Below are 11 crystals of space group Cmc2_1 that contain silicon. Their band gaps come from PBEsol calculations run in Quantum ESPRESSO. The mean atomic mass needs no calculation of the crystal. It is fixed by the chemical formula.

| crystal | band gap (eV) | mean atomic mass (u) |
|---|---|---|
| Ni3PtSi4 | 0.0 | 60 |
| Li2La2Si2Ge | 0.0 | 60 |
| SiSn2C3 | 2.2 | 50 |
| Si2As2O | 1.0 | 44 |
| BaSrSi2N4 | 2.8 | 42 |
| Cu2SiO3 | 1.3 | 34 |
| K2SiO3 | 3.9 | 26 |
| Sc2SiO5 | 3.9 | 25 |
| Na2SiO3 | 4.0 | 20 |
| Si2N2O | 5.0 | 20 |
| Li2SiO3 | 5.2 | 15 |

As a tendency, the crystals with the larger band gaps are those with the lower mean atomic masses, with some exceptions. This does not hold for SiSn2C3 against Si2As2O. With 2.2 eV its band gap is larger than the 1.0 eV of Si2As2O, but its mean atomic mass is higher: 50 u compared with 44 u. The series Li2SiO3 5.2 eV, Na2SiO3 4.0 eV, K2SiO3 3.9 eV differs in one element only, taken from successive rows of one group. The band gap falls throughout. Taking only the 7 crystals that contain oxygen, the mean band gap comes to 3.5 eV, against 1.2 eV for the remaining ones.